We calculated the maximum shift of a host atom, outward shift of the neighbours and defect formation energy of 10 aluminium vacancies. The method was MACE-MPA-0, and the runs were done in MACE.

| crystal | crystal structure | defect | max. shift of a host atom (Å) | mean outward shift of neighbours (Å) | defect formation energy (eV) |
|---|---|---|---|---|---|
| Ti3Al5 | Pmmm | Al vacancy (site 3 of 4), cell of 31 atoms | 0.1 | 0.0 | 1.6 |
| InAlN2 | Cm | Al vacancy (site 2 of 3), cell of 35 atoms | 0.4 | 0.2 | 8.3 |
| CdAl2O4 | spinel | Al vacancy, cell of 27 atoms | 0.4 | 0.3 | 10.4 |
| MgAlInO4 | Imma | Al vacancy, cell of 27 atoms | 0.4 | 0.3 | 10.7 |
| AlAg | Pmmn | Al vacancy, −1.2% biaxial strain in the (010) plane, cell of 31 atoms | 0.1 | 0.0 | 0.4 |
| AlGaF6 | P4/mmm | Al vacancy, cell of 31 atoms | 0.1 | 0.1 | 17.5 |
| ZnAl6 | R-3m | Al vacancy (site 1 of 3), cell of 27 atoms | 0.1 | 0.0 | 0.6 |
| Zr10Al6O | P-31m | Al vacancy, cell of 33 atoms | 0.4 | 0.0 | 2.2 |
| TiTa4Al18W | Cmmm | Al vacancy (next to 8 Al, 2 Ta, 1 Ti and 1 W), cell of 47 atoms | 0.1 | 0.0 | 2.0 |
| AlP | zinc blende | Al vacancy, cell of 31 atoms | 0.1 | -0.1 | 2.2 |

Now compare the outward shift of the neighbours with the defect formation energy. Crystals whose outward shift of the neighbours is larger mostly have a higher defect formation energy too. This is a tendency, not a strict rule. Not every pair follows this. For the Al vacancy in AlAg, the outward shift of the neighbours is 0.0 Å, above the -0.1 Å of the Al vacancy in AlP. But the defect formation energy of the Al vacancy in AlAg is 0.4 eV, which is lower than the 2.2 eV of the Al vacancy in AlP. The Al vacancy in CdAl2O4 and the Al vacancy in AlGaF6 are another case. Compare the outward shift of the neighbours first: 0.3 Å for the Al vacancy in CdAl2O4 and 0.1 Å for the Al vacancy in AlGaF6. So the Al vacancy in CdAl2O4 has the larger outward shift of the neighbours. Now the defect formation energy: 10.4 eV for the Al vacancy in CdAl2O4 and 17.5 eV for the Al vacancy in AlGaF6. So the defect formation energy of the Al vacancy in CdAl2O4 is lower, which goes against the tendency. In the table, the Al vacancy in AlGaF6 has the highest defect formation energy. That value is 17.5 eV. At the other end sits the Al vacancy in AlAg, with 0.4 eV. The defects here are neutral. Their energies are for atoms exchanged with the pure elements.